**Films with (110) faces: calculated work function and mean nearest-neighbour distance**

Using PBE within VASP 6.6.1, we calculated the work function and mean nearest-neighbour distance of 16 films with (110) faces. The results are collected in the table.

```
crystal         crystal structure                     film  work function (eV)  mean nearest-neighbour distance (Å)
Ni(110)                       fcc                   11.2 Å               4.497                                2.429
YZn2Cu3(110)                    –   7 Å, Zn at the surface               4.129                                2.706
FeCo(110)               CsCl type                    8.0 Å               4.823                                2.413
CdAuSb(110)          half-Heusler                    4.7 Å               4.160                                2.771
Pd(110)                       fcc                    8.4 Å               4.771                                2.714
ZnNi(110)                       –  12 Å, Zn at the surface               4.478                                2.496
AlNi2Sb(110)                 Pmm2                    9.6 Å               4.423                                2.437
TiSiGe(110)                  F222                    6.4 Å               4.587                                2.477
ZnCu4(110)                   I4/m                    4.1 Å               4.210                                2.481
TiAlCo2(110)                    –   8 Å, Ti at the surface               4.618                                2.450
Mg6Si5Pb4(110)                  –  11 Å, Pb at the surface               3.403                                2.752
ZnCdO2(110)                P4/mmm                    4.6 Å               4.837                                2.170
PbS(110)                rock salt                    6.4 Å               4.266                                2.921
NbP(110)                   I4_1md                    4.7 Å               4.597                                2.501
TiNbRu2(110)              Heusler                    8.8 Å               4.437                                2.623
AlCo(110)                       –   8 Å, Al at the surface               4.852                                2.437
```

The mean nearest-neighbour distance ranges from 2.170 Å for ZnCdO2(110) to 2.921 Å for PbS(110). A larger work function is, for the most part, accompanied by a smaller mean nearest-neighbour distance. One departure from the trend concerns Pd(110) and AlNi2Sb(110): the work function of Pd(110) is larger (4.771 eV versus 4.423 eV), yet its mean nearest-neighbour distance (2.714 Å) is larger than that of AlNi2Sb(110) (2.437 Å).